How crystals that contain scandium compare in volumes per atom

Using UPET and PET-OMat-S, we calculated the volumes per atom for 19 crystals that contain scandium, and the table shows the results. The average atomic mass comes from the chemical formula rather than from the calculations.

| crystal | structure | volume per atom (Å³) | mean atomic mass (u) |
|---|---|---|---|
| ScBN2 | P-6m2 | 10.63 | 20.9 |
| ScTaPb2S6 | C2/m | 23.16 | 83.3 |
| Sc6GaTe2 | P-62m | 22.65 | 66.1 |
| KScPb2O6 | Amm2 | 15.98 | 59.4 |
| ScZnAlC2 | P-4m2 | 13.57 | 32.3 |
| ScHf | Cmmm | 23.12 | 111.7 |
| YScInN3 | Cm | 13.12 | 48.5 |
| ScVGe2 | Pmn2_1 | 16.86 | 60.3 |
| ScSnSbTe4 | F222 | 32.76 | 113.7 |
| Sc2AlB5N8 | Cm | 8.98 | 17.7 |
| ScSb | P6_3/mmc | 31.68 | 83.4 |
| NaScF4 | P-6 | 11.03 | 24.0 |
| Y2Sc5InN8 | C222 | 12.56 | 39.3 |
| ScInCu2O4 | P-3m1 | 13.64 | 43.9 |
| Sc2GaInO6 | R3 | 11.76 | 37.0 |
| Y2ScAlN4 | Pmm2 | 14.56 | 38.2 |
| La2ScRuO6 | P4/mmm | 13.01 | 52.0 |
| K3ScF6 | Fm-3m | 18.80 | 27.6 |
| Sc2GeTe2Se2 | C2 | 27.07 | 82.2 |

ScSnSbTe4 has the largest volume per atom in the table, at 32.76 Å³, and Sc2AlB5N8 the smallest, at 8.98 Å³. Crystals with a larger volume per atom tend to have a higher mean atomic mass as well, though not in every case. The trend does not hold for K3ScF6 and La2ScRuO6. With 18.80 Å³ against 13.01 Å³, K3ScF6 is the one whose volume per atom is larger, but its mean atomic mass is lower (27.6 u against 52.0 u). On average, the volume per atom is 27.49 Å³ for the 3 crystals that contain tellurium and 15.78 Å³ for the others. Whether all of these crystals can be made remains an open question that calculations of this kind do not answer, and some exist only on paper.